The table below lists the band gaps of 10 crystals that contain chlorine, as I calculated them with LDA in SIESTA. All calculations start from structures that I relaxed earlier with PBE. The mean atomic mass is listed for reference and follows from the formula alone.

```
crystal         structure  band gap (eV)  mean atomic mass (u)
CsPbI2Cl           P4/mmm          1.407                125.87
Rb2TeCl6            Fm-3m          2.496                 56.80
TiBrCl       half-Heusler          0.501                 54.41
TiBrCl               Imma          0.421                 54.41
Mn2In2N3Cl3         P-6m2          0.000                 48.79
YClO               P4/nmm          5.024                 46.79
Y2Mn2N3Cl3          P-6m2          0.000                 43.61
Ti2NCl              P-6m2          0.000                 36.30
Ca3Cu2Cl2O4        I4/mmm          0.000                 34.75
VNCl                 Cmmm          0.000                 33.47
```

Separating out the 4 crystals that contain nitrogen gives a mean band gap of 0.000 eV for them and 1.641 eV for the rest. Crystals with a larger band gap mostly have a higher mean atomic mass as well. I note YClO and TiBrCl (half-Heusler) as one departure from the rule. The band gap of YClO (5.024 eV) is larger than that of TiBrCl (half-Heusler) (0.501 eV), and still its mean atomic mass, 46.79 u, is lower than 54.41 u.